### Crystals of space group R-3 that contain oxygen: computed mean nearest-neighbour distance and density

We calculate the mean nearest-neighbour distance and density of 14 crystals of space group R-3 that contain oxygen with PBE, using Quantum ESPRESSO, and collect the results in the table below. The mean atomic mass does not come from the calculations. It follows from the formula.

```
crystal    mean atomic mass (u)  mean nearest-neighbour distance (Å)  density (g/cm³)
MgCdC2O6                     26                                 1.48              4.0
MgSnB2O6                     26                                 1.53              4.4
AlFeO3                       26                                 1.90              4.5
MgGeO3                       29                                 1.92              4.8
LiNbO3                       30                                 1.95              4.3
ZnCdC2O6                     30                                 1.49              4.6
ScAlGa2O6                    31                                 1.94              5.0
TiCoO3                       31                                 1.92              5.0
NaNbO3                       33                                 2.00              4.1
ZnGeO3                       37                                 1.92              6.0
Na2ReMoO6                    42                                 2.08              6.0
Cu2ReMoO6                    51                                 1.97              7.8
CdSnO3                       56                                 2.11              6.9
Ba2LaTaO6                    69                                 2.20              6.9
```

Crystals with a larger mean nearest-neighbour distance mostly have a higher mean atomic mass as well. A case that does not fit is the comparison of LiNbO3 (mean nearest-neighbour distance 1.95 Å, mean atomic mass 30 u) with ZnGeO3 (mean nearest-neighbour distance 1.92 Å, mean atomic mass 37 u), where the larger mean nearest-neighbour distance is accompanied by a lower mean atomic mass. Among the crystals, Ba2LaTaO6 reaches the largest mean nearest-neighbour distance with 2.20 Å, while MgCdC2O6 shows the smallest mean nearest-neighbour distance with 1.48 Å.